**Data for crystals that contain phosphorus: shear modulus, elastic constant C13 and minimum optical phonon frequency**

Values of shear modulus, elastic constant C13 and minimum optical phonon frequency are given for 11 crystals that contain phosphorus. They were obtained from PBEsol calculations run in VASP.

| crystal | shear modulus (GPa) | C13 (GPa) | min. optical phonon at Γ (cm⁻¹) |
|---|---|---|---|
| Mg2PI (R-3m) | 26.6 | 21.0 | 23.7 |
| Al4GaSb3P2 (R3m) | 34.1 | 33.9 | 38.8 |
| MgCd2AsP (P3m1) | 23.9 | 36.3 | 74.1 |
| In6AsP5 (P3m1) | 31.5 | 36.6 | 33.7 |
| In5SbP4 (I-4m2) | 28.0 | 47.1 | 33.5 |
| CdPbP2 (P-4m2) | 23.3 | 47.4 | 47.3 |
| AlIn2P3 (I-4m2) | 35.9 | 57.3 | 62.8 |
| Al3As2P (I-4m2) | 41.5 | 58.2 | 88.5 |
| AlBPN (R3m) | 116.4 | 59.9 | 194.3 |
| Li3PO4 (I-42m) | 44.2 | 62.6 | 241.5 |
| Ta2AsP (P-6m2) | 124.9 | 161.3 | 154.1 |

A higher minimum optical phonon frequency mostly goes with a higher elastic constant C13 in these crystals. An exception is Al4GaSb3P2: its minimum optical phonon frequency is higher than that of In5SbP4 (38.8 cm⁻¹ against 33.5 cm⁻¹), yet its elastic constant C13 is lower (33.9 GPa against 47.1 GPa). The minimum optical phonon frequency is highest for Li3PO4 and lowest for Mg2PI, at 241.5 cm⁻¹ and 23.7 cm⁻¹ respectively.

Whether each of these crystals can actually be made is not determined by such calculations, and some are known only on paper.